Computed formation energy, mean nearest-neighbour distance, density and lattice parameter b for a set of crystals of space group Ibam that contain sulfur

For 9 crystals of space group Ibam that contain sulfur, the formation energy, mean nearest-neighbour distance, density and lattice parameter b were calculated with PBEsol in VASP 6.6.1. The values are given below.

| crystal | formation energy (eV/atom) | mean nearest-neighbour distance (Å) | density (g/cm³) | b (Å) |
|---|---|---|---|---|
| Cs2CoS2 | -0.7864 | 2.70 | 4.3 | 13.66 |
| Cs2CrS2 | -0.8384 | 2.83 | 4.0 | 13.84 |
| LiAg3S2 | -0.3641 | 2.35 | 5.3 | 11.80 |
| Li2Tl2SnS4 | -0.7143 | 2.59 | 5.3 | 10.99 |
| CuAg3S2 | -0.0302 | 2.34 | 6.3 | 10.82 |
| NaAg3S2 | -0.3021 | 2.40 | 5.0 | 12.27 |
| Ag3AuS2 | 0.0806 | 2.39 | 7.8 | 8.69 |
| Na2ZnS2 | -0.9880 | 2.51 | 2.8 | 11.12 |
| Tl2Au2SnS4 | -0.2441 | 2.53 | 7.9 | 11.38 |

A tendency is seen for the formation energy to be lower in crystals whose mean nearest-neighbour distance is larger. An exception is Cs2CoS2: its mean nearest-neighbour distance is larger than that of Na2ZnS2 (2.70 Å against 2.51 Å), yet its formation energy is higher (-0.7864 eV/atom against -0.9880 eV/atom). Cs2CrS2 has the largest mean nearest-neighbour distance (2.83 Å) and CuAg3S2 the smallest mean nearest-neighbour distance (2.34 Å).